## Overview of crystals of four elements with calculated transverse speed of sound and Young's modulus

We calculate the transverse speed of sound and Young's modulus of 18 crystals of four elements with PET-MAD-S 1.6, using UPET 0.3.1, and collect the values in the table below. The mean atomic mass in the table follows from the formula and is not a calculated result.

```
crystal            mean atomic mass (u)  transverse speed of sound (km/s)  Young's modulus (GPa)
Zr2HfTiN4 (Imm2)                   58.1                             4.480                  413.9
YScInN3 (Imm2)                     48.5                             4.145                  268.8
Zr3Hf3CN5 (Cm)                     74.3                             3.961                  396.5
Li2NbBiO6 (R3)                     41.2                             3.639                  203.7
K2MgZnF6 (Fm-3m)                   28.2                             3.538                  115.1
HfTa2NbC4 (R3m)                    85.2                             3.536                  384.3
Al2InBAs4 (P3m1)                   59.9                             2.952                  100.5
Hf3Rh3Si2Ge (P-6)                 108.1                             2.793                  228.1
InBAsP (R3m)                       57.9                             2.741                   96.7
LuYP4C4 (P4/m)                     43.6                             2.701                   86.3
PdPtSiGe (P2_1/m)                 100.6                             2.378                  157.8
NaCuSnN2 (P-4m2)                   46.7                             2.216                   66.2
In6SbAs3P2 (P3m1)                  91.4                             2.195                   66.9
SrZr2PbS6 (Pmm2)                   67.0                             2.101                   50.6
AlGaCuSe4 (I-4)                    68.0                             1.983                   49.0
GaIn2Sb2N (P3m1)                   92.8                             1.911                   58.0
Rb2K2ZnP2 (R3m)                    53.8                             1.808                   21.1
CsRbGe2Cl6 (Pm)                    57.6                             1.239                   11.7
```

The highest Young's modulus belongs to Zr2HfTiN4 (413.9 GPa), the lowest to CsRbGe2Cl6 (11.7 GPa). Where the Young's modulus is higher, the transverse speed of sound is mostly higher too. The tendency does not hold between Hf3Rh3Si2Ge and K2MgZnF6: the Young's modulus is 228.1 GPa for Hf3Rh3Si2Ge and 115.1 GPa for K2MgZnF6, but the transverse speed of sound is 2.793 km/s for Hf3Rh3Si2Ge and 3.538 km/s for K2MgZnF6, so Hf3Rh3Si2Ge has the lower transverse speed of sound. A further exception is HfTa2NbC4. Compared with Li2NbBiO6, it shows a higher Young's modulus (384.3 GPa versus 203.7 GPa) but a transverse speed of sound that is lower (3.536 km/s versus 3.639 km/s). The 4 crystals that contain hafnium have a mean Young's modulus of 355.7 GPa, the others a mean of 96.6 GPa.